## Data set: crystals of space group Pm that contain oxygen and their band gaps

Below are 9 crystals of space group Pm that contain oxygen. Their band gaps were computed at the LDA level with VASP 6.6.1. All crystal structures had been optimized with PBE before the calculations. The mean atomic mass is not a calculated result. It follows directly from the chemical formula.

| crystal | band gap (eV) | mean atomic mass (u) |
|---|---|---|
| Ba4Zn3CdSe4O4 | 0.4 | 77.36 |
| BaZnSeO | 0.8 | 74.42 |
| Ba4ZnCd3Se4O4 | 0.4 | 83.24 |
| BaCdSeO | 0.2 | 86.18 |
| W2SiGeO8 | 0.0 | 49.70 |
| HfSn3O8 | 2.1 | 55.22 |
| SiGePb2O8 | 0.2 | 53.59 |
| Ba2ZnCdSe2O2 | 0.3 | 80.30 |
| SiGeSn2O8 | 1.1 | 38.84 |

We look for a trend between the mean atomic mass and the band gap. This table shows none. Look at the column for the band gap. Its largest entry, 2.1 eV, is that of HfSn3O8. Its smallest entry, 0.0 eV, is that of W2SiGeO8.

The calculations describe the crystals, but not whether they can be made. Some of these crystals have never existed outside of calculations.